### Density and volume per atom for a set of crystals that contain molybdenum

The following 15 crystals that contain molybdenum were calculated with SevenNet-0 in SevenNet, and the table gives their density and volume per atom. The mean atomic mass requires no calculation beyond the formula of each crystal.

| crystal | structure | density (g/cm³) | volume per atom (Å³) | mean atomic mass (u) |
|---|---|---|---|---|
| ZrMo2O8 | C2/c | 4.52 | 13.741 | 37.37 |
| MoTe2O9 | Cmmm | 4.54 | 15.107 | 41.26 |
| MoSnO4 | Cmmm | 6.22 | 12.392 | 46.44 |
| Ba2NiMoO6 | Fm-3m | 6.39 | 13.660 | 52.53 |
| VMoN2 | P-6m2 | 7.68 | 9.460 | 43.73 |
| CrMo3N4 | P-3m1 | 8.39 | 9.796 | 49.48 |
| FeMo2B2 | P4/mbm | 8.48 | 10.545 | 53.87 |
| TiMo3 | R-3m | 8.72 | 15.977 | 83.93 |
| FeNi2Mo | P4/mmm | 9.37 | 11.931 | 67.30 |
| Cr2WMoN4 | Pmm2 | 9.62 | 9.486 | 54.98 |
| TaMoC2 | Imm2 | 11.25 | 11.105 | 75.23 |
| TaMoCN | R-3m | 11.46 | 10.974 | 75.73 |
| WMoC2 | Imm2 | 11.98 | 10.531 | 75.95 |
| TaCo2Mo | Pmmm | 12.11 | 13.536 | 98.69 |
| NiPtMo | Imm2 | 13.93 | 13.897 | 116.57 |

Of the crystals listed, TiMo3 has the largest volume per atom, at 15.977 Å³, and VMoN2 the smallest, at 9.460 Å³. No clear dependence of the density on the volume per atom can be read from the table. Dividing the mean atomic mass (u) by the volume per atom (Å³) and multiplying by 1.6605 gives the density in g/cm³. For the 4 crystals in the table that contain nitrogen, the volume per atom averages 9.929 Å³. The remaining crystals average 12.947 Å³. Ba2NiMoO6 (volume per atom 13.660 Å³) and TaCo2Mo (volume per atom 13.536 Å³) are nearly matched in volume per atom. Their densities, 6.39 g/cm³ and 12.11 g/cm³, are not.